**Debye temperature and entropy at 298 K of crystals of three elements: calculated values**

In the table that follows, 15 crystals of three elements are listed together with their Debye temperature and entropy at 298 K. These values were not measured but calculated, with PET-OMAD-S in UPET.

```
crystal                elastic Debye temperature (K)  entropy at 298 K (J/(K·mol of atoms))
SiGeO4 (I4_1md)                                  882                                     11
GaAlN2 (R3m)                                     710                                     13
Be4TeS3 (P-43m)                                  517                                     19
B3Sb2As (Imm2)                                   464                                     20
Ga3AsN2 (I-4m2)                                  403                                     23
WPbO4 (I4_1/a)                                   224                                     28
NbFeBi (half-Heusler)                            294                                     33
MgGeAs2 (I-42d)                                  278                                     33
LuPd2Si2 (I4/mmm)                                286                                     34
ZnCd2S3 (Imm2)                                   254                                     34
Mg3ZnSe4 (P-43m)                                 233                                     35
LiMg2Ag3 (P-3m1)                                 229                                     37
PdPt2Te6 (R-3)                                   205                                     41
ZnHgSe2 (R3m)                                    192                                     43
KNa3I4 (Pm-3m)                                   146                                     52
```

Crystals with a higher Debye temperature tended to have a lower entropy at 298 K. One exception was LuPd2Si2: its Debye temperature was higher than that of WPbO4 (286 K against 224 K), yet its entropy at 298 K, 34 J/(K·mol of atoms), was higher than the 28 J/(K·mol of atoms) of WPbO4.